## Crystals of space group Pm-3m that contain arsenic: lattice parameter a, bulk modulus and density

The lattice parameter a, bulk modulus and density given here for 6 crystals of space group Pm-3m that contain arsenic are calculated values, obtained with PBEsol in the unnamed code. No calculation is involved in the mean atomic mass, which is given by the formula of each crystal.

| crystal | a (Å) | bulk modulus (GPa) | density (g/cm³) | mean atomic mass (u) |
|---|---|---|---|---|
| Zr4AsN3 | 4.82 | 203.96 | 7.155 | 60 |
| Ga3AlAs4 | 5.29 | 84.74 | 6.010 | 67 |
| Lu4As3P | 5.56 | 89.69 | 9.209 | 119 |
| GaAl3As4 | 5.26 | 87.41 | 5.129 | 56 |
| Ca3GeAs | 5.43 | 34.86 | 2.785 | 54 |
| Zr4As3N | 5.24 | 144.04 | 6.971 | 75 |

As a rule, crystals whose bulk modulus is higher have a smaller lattice parameter a. An exception is formed by Lu4As3P and Ga3AlAs4: Lu4As3P has the higher bulk modulus (89.69 GPa against 84.74 GPa), yet its lattice parameter a is larger (5.56 Å against 5.29 Å). The largest lattice parameter a in the table is found for Lu4As3P (5.56 Å), the smallest for Zr4AsN3 (4.82 Å).